## Comparing defect formation energy and outward shift of the neighbours among point defects in crystals that contain aluminium

For 9 point defects in crystals that contain aluminium, the defect formation energy and outward shift of the neighbours were computed with PBEsol. The program used was ABINIT. The table summarises the results.

| crystal | crystal structure | defect | defect formation energy (eV) | mean outward shift of neighbours (Å) |
|---|---|---|---|---|
| AlB2P3 | P3m1 | B-on-P antisite (next to 4 B), cell of 24 atoms | 2.69 | −0.15 |
| AlN | wurtzite | N vacancy, cell of 35 atoms | 3.08 | −0.03 |
| TiAlIrRu | P4mm | Ru-on-Ir antisite, cell of 32 atoms | 0.02 | −0.01 |
| AlH3 | Pnnm | H vacancy (site 2 of 4), cell of 47 atoms | 1.36 | 0.01 |
| MgAlB4 | Immm | Al vacancy, cell of 23 atoms | 2.27 | 0.01 |
| LiAl | I4_1/amd | Al-on-Li antisite, −0.75% biaxial strain in the (001) plane, cell of 32 atoms | 0.70 | 0.01 |
| Al2PN | R3m | N vacancy, cell of 27 atoms | 3.53 | 0.05 |
| YAl2 | cubic Laves | Y-on-Al antisite, cell of 24 atoms | 3.50 | 0.10 |
| Al2BP3 | I-4m2 | B vacancy, cell of 29 atoms | 2.26 | 0.13 |

For the crystals listed, outward shift of the neighbours and defect formation energy appear to be unrelated. The defects considered here are neutral, and their energies refer to atoms exchanged with the pure elements.